Calculations with PBEsol, performed in GPAW 26.7.0, yield the work function and density of states near the Fermi level of the 20 single layers listed below. Before these calculations, the structures were relaxed with PBE.

| crystal | work function (eV) | DOS within 0.2 eV of the Fermi level (states/eV per atom) |
|---|---|---|
| Fe2GePbI2 | 4.2 | 0.80 |
| PtMoS4 | 5.3 | 0.78 |
| Ta3Se2S4 | 5.8 | 0.76 |
| TaMoTe4 | 5.0 | 0.74 |
| TaO2 | 5.2 | 0.69 |
| TiVS4 | 5.7 | 0.58 |
| ZrVS4 | 5.9 | 0.56 |
| ReWS4 | 4.4 | 0.53 |
| Ta3Se4S2 | 4.8 | 0.51 |
| HfVS4 | 5.9 | 0.49 |
| Mn2SeS2 | 5.5 | 0.48 |
| TaMoS4 | 6.0 | 0.44 |
| VSnS4 | 6.0 | 0.43 |
| MoSnTe2Se2 | 5.1 | 0.42 |
| NbSn3S8 | 6.0 | 0.36 |
| VMo2S6 | 5.6 | 0.33 |
| HfTiTe2Se2 | 5.1 | 0.31 |
| Y2C2IBr | 4.5 | 0.30 |
| ScTaTe2Se2 | 5.1 | 0.28 |
| ScNb2InSe4S4 | 5.6 | 0.19 |

The 13 crystals that contain sulfur have a mean work function of 5.6 eV. For the remaining crystals the mean is 4.9 eV. Within this table, the density of states near the Fermi level and the work function show no clear relation.